Overview of the calculated band gaps of crystals that contain selenium

Calculations with PBEsol+D3(BJ), carried out in VASP, provided the band gaps of the 6 crystals that contain selenium given in the table. Prior to these calculations, all structures had been relaxed with r2SCAN+D3(BJ). Mean atomic masses were obtained from the chemical formulas rather than from the calculations.

| crystal | band gap (eV) | mean atomic mass (u) |
|---|---|---|
| Sn2SeS3 (C2/m) | 1.0 | 68.76 |
| Al2Ga6TeSe7 (P3m1) | 0.5 | 72.04 |
| GaInSe2 (P3m1) | 0.4 | 85.62 |
| Al3Ga5Se8 (P3m1) | 1.0 | 66.33 |
| H16Se2C11 (P-1) | 1.3 | 10.56 |
| In2TeSe (Pmn2_1) | 0.2 | 109.05 |

Of the crystals listed, H16Se2C11 has the largest band gap (1.3 eV) and In2TeSe the smallest band gap (0.2 eV). The band gaps and mean atomic masses in the table are broadly anticorrelated: crystals with a larger band gap mostly show a lower mean atomic mass.